# Effective hole mass, electronic permittivity and volume per atom for crystals of space group C2

Set: 12 crystals of space group C2. Quantities: effective hole mass, electronic permittivity and volume per atom. Source: r2SCAN calculations in the unnamed code. Calculations of this kind do not show whether all of these crystals can be made. Some of them exist only on paper.

```
crystal       hole mass (mₑ)  electronic relative permittivity  volume per atom (Å³)
Mg2Ge2As3P             0.229                               9.6                 23.97
Al2Ga3InP6             0.272                               8.7                 21.20
Mg2GeSnAs2P2           0.283                               9.0                 24.78
Mg2Ge2AsP3             0.284                               8.8                 22.67
Al4GaInAs2P4           0.294                               8.4                 22.05
Ge3SnSe8               0.528                               6.5                 29.34
Li2Ga2SeS3             0.607                               4.8                 20.77
Li2In2SeS3             0.622                               4.8                 23.66
GaAg2BSe2S2            0.764                               7.3                 20.28
Lu4S5O                 0.994                               5.7                 21.65
Ti2SiGeO8              2.105                               2.6                 20.19
SiGe2SnO8              3.156                               2.8                 15.16
```

- In most cases, where the electronic permittivity is higher, the effective hole mass is smaller.
- GaAg2BSe2S2 goes against this. Its electronic permittivity is higher than that of Li2Ga2SeS3 (7.3 against 4.8). Yet its effective hole mass is larger (0.764 mₑ against 0.607 mₑ).
- Mean effective hole mass: 2.085 mₑ for the 3 crystals that contain oxygen, 0.431 mₑ for the others.
- Top of the range in effective hole mass: SiGe2SnO8, 3.156 mₑ. Bottom: Mg2Ge2As3P, 0.229 mₑ.